**Crystals that contain antimony: mean nearest-neighbour distance and density**

This table holds calculated mean nearest-neighbour distance and density for 14 crystals that contain antimony. The calculations used LDA as implemented in CP2K.

```
crystal	mean nearest-neighbour distance (Å)	density (g/cm³)
Tl3SbSe3 (R3m)	2.803	8.183
BiSb3Te6 (Cm)	2.903	7.077
GaSb (P4/nmm)	2.995	7.061
GeBiSbSe4 (I-4m2)	2.791	6.652
SnBiSbSe4 (I-4m2)	2.855	6.619
Ga2InBiSb2 (P3m1)	2.662	6.375
Ga3BSb3N (Cm)	2.117	5.915
Ga2In2BiSbP2 (P3m1)	2.547	5.875
GaInSb2 (R3m)	2.671	5.775
B3SbAs2 (I-4m2)	2.096	5.766
Al2Ga3Sb2N3 (R3m)	2.060	5.518
SbAsI6 (R3)	2.868	5.378
Al4In2Sb5N (P3m1)	2.491	4.952
AlB5Sb2N4 (Cm)	1.619	3.912
```

A larger mean nearest-neighbour distance mostly goes with a higher density in this table. Compare SbAsI6 and Ga2InBiSb2: mean nearest-neighbour distance 2.868 Å against 2.662 Å, density 5.378 g/cm³ against 6.375 g/cm³. Despite the larger mean nearest-neighbour distance, SbAsI6 has the lower density.